I calculated the lattice parameter a, c-axis Drude plasma energy and phonon-limited resistivity at 300 K of 10 crystals of space group I4/mmm that contain germanium with r2SCAN, using the unnamed code, and the table lists the results.

```
crystal   a (Å)  c-axis Drude plasma energy (eV)  resistivity from phonons at 300 K (μΩ cm)
SrAg2Ge2  4.457                             6.03                                      12.84
CaAg2Ge2  4.316                             6.21                                      11.66
SrCu2Ge2  4.250                             6.78                                      11.12
LaRh2Ge2  4.187                             5.33                                      22.05
SrNi2Ge2  4.143                             4.65                                      42.77
CaNi2Ge2  4.048                             5.29                                      18.45
LaCo2Ge2  4.026                             5.14                                      19.98
Pt2Ge     3.972                             9.08                                       5.92
Cu3Ge     3.683                             6.51                                       7.36
WGe2      3.322                             3.30                                      27.67
```

I find the highest c-axis Drude plasma energy for Pt2Ge and the lowest for WGe2, at 9.08 eV and 3.30 eV respectively. On the whole, the phonon-limited resistivity at 300 K is lower where the c-axis Drude plasma energy is higher. Compare SrCu2Ge2 and Cu3Ge. Although the c-axis Drude plasma energy of SrCu2Ge2 (6.78 eV) is higher than that of Cu3Ge (6.51 eV), the phonon-limited resistivity at 300 K of SrCu2Ge2 (11.12 μΩ cm) is higher than that of Cu3Ge (7.36 μΩ cm).